Listed below are 12 crystals with the antifluorite structure together with their bulk modulus, entropy at 298 K and longitudinal speed of sound. These quantities were computed with PET-OMAD-S, and the calculations were run in UPET.

```
crystal  bulk modulus (GPa)  entropy at 298 K (J/(K·mol of atoms))  longitudinal speed of sound (km/s)
Be2B                  137.5                                    8.6                               12.52
Li2O                   78.6                                   12.3                                9.10
Mg2Si                  51.6                                   25.7                                7.26
Li2S                   37.6                                   20.0                                6.85
Al2Pd                 121.8                                   27.7                                5.90
Na2S                   28.2                                   32.6                                5.13
Al2Pt                 133.1                                   28.8                                4.90
Li2Se                  33.8                                   25.6                                4.73
Ga2Pd                 105.5                                   38.1                                4.07
Li2Te                  27.5                                   31.2                                3.70
In2Pd                  81.7                                   42.9                                3.54
K2Se                   16.0                                   45.3                                3.34
```

Crystals with a higher entropy at 298 K generally have a lower longitudinal speed of sound, although the relation is not strict. A counterexample is provided by Al2Pd and Li2Se. With an entropy at 298 K of 27.7 J/(K·mol of atoms), Al2Pd exceeds the 25.6 J/(K·mol of atoms) of Li2Se in this respect, yet its longitudinal speed of sound is higher: 5.90 km/s, as opposed to 4.73 km/s for Li2Se. The series Al2Pd 27.7 J/(K·mol of atoms), Ga2Pd 38.1 J/(K·mol of atoms), In2Pd 42.9 J/(K·mol of atoms), in which one element is exchanged for heavier members of its group, shows an entropy at 298 K that increases at each step. The highest entropy at 298 K in the table belongs to K2Se, with 45.3 J/(K·mol of atoms). The lowest entropy at 298 K is that of Be2B, with 8.6 J/(K·mol of atoms). A comparison of averages gives a mean entropy at 298 K of 36.2 J/(K·mol of atoms) for the 3 crystals that contain palladium, against 25.6 J/(K·mol of atoms) for all other entries.